# Densities of states at the Fermi level for a set of crystals of space group P3m1

Listed are 8 crystals of space group P3m1 and their densities of states at the Fermi level. The calculations used PBE and were carried out in CP2K. The structures were relaxed with a different method, PBEsol, before these calculations. The mean atomic mass is not a calculated result. It follows from the chemical formula.

| crystal | mean atomic mass (u) | DOS at the Fermi level (states/eV per atom) |
|---|---|---|
| SiGe2Sn | 73 | 0.04 |
| Ge7Pb | 89 | 0.15 |
| SiGeC | 38 | 0.21 |
| GeSnC | 68 | 0.35 |
| GePbC | 97 | 0.37 |
| AlGa2SbN4 | 43 | 0.37 |
| NiSiN2 | 29 | 0.60 |
| CoRhRu | 88 | 1.23 |

At one end of the density of states at the Fermi level column stands CoRhRu with 1.23 states/eV per atom. At the other end stands SiGe2Sn with 0.04 states/eV per atom. Sorted by density of states at the Fermi level, the crystals show no orderly pattern in their mean atomic masses. The mean density of states at the Fermi level is 0.22 states/eV per atom for the 5 crystals that contain germanium and 0.73 states/eV per atom for all others.